# Table of outward shift of the neighbours, density of states near the Fermi level and defect formation energy for point defects in crystals that contain cobalt

We calculated the outward shift of the neighbours, density of states near the Fermi level and defect formation energy of 8 point defects in crystals that contain cobalt with PBEsol as implemented in VASP, and the values are collected in the table.

| crystal | crystal structure | defect | mean outward shift of neighbours (Å) | DOS within 0.4 eV of the Fermi level (states/eV per atom) | defect formation energy (eV) |
|---|---|---|---|---|---|
| CoNi3 | Cmmm | Ni-on-Co antisite, cell of 32 atoms | 0.007 | 1.35 | -0.079 |
| Al4Co3Ru | P4/mmm | Co-on-Al antisite (8-fold site), cell of 32 atoms | -0.019 | 0.63 | 2.043 |
| Zr4Co7Ge6 | Im-3m | Zr-on-Co antisite (6-fold site), cell of 34 atoms | 0.110 | 0.58 | 1.216 |
| CoNi3Si8 | Pmmm | Ni vacancy (site 1 of 2), cell of 23 atoms | -0.122 | 0.26 | 2.603 |
| TiNbCo4 | F-43m | Ti-on-Co antisite, cell of 24 atoms | 0.013 | 1.36 | 0.007 |
| TiTaAl3Co3 | P-4m2 | Ti-on-Al antisite (next to 4 Al, 4 Co and 4 Ta), cell of 32 atoms | 0.028 | 1.02 | 0.279 |
| Ti2CoNi3Si6 | Amm2 | Ni-on-Si antisite (next to 2 Co, 2 Ni, 4 Si and 2 Ti), cell of 24 atoms | -0.024 | 0.48 | 1.333 |
| MnCoNi6 | P4/mmm | Mn-on-Ni antisite (next to 4 Mn and 8 Ni), cell of 32 atoms | 0.005 | 1.27 | 0.683 |

With 2.603 eV, the Ni vacancy in CoNi3Si8 showed the highest defect formation energy of all entries. At the other end, the defect formation energy of the Ni-on-Co antisite in CoNi3 was -0.079 eV. Crystals with a higher defect formation energy generally had a lower density of states near the Fermi level, although the trend was not strict. Compared with the Zr-on-Co antisite in Zr4Co7Ge6, the Co-on-Al antisite in Al4Co3Ru had a higher defect formation energy (2.043 eV against 1.216 eV) but a higher density of states near the Fermi level (0.63 states/eV per atom against 0.58 states/eV per atom), contrary to the trend.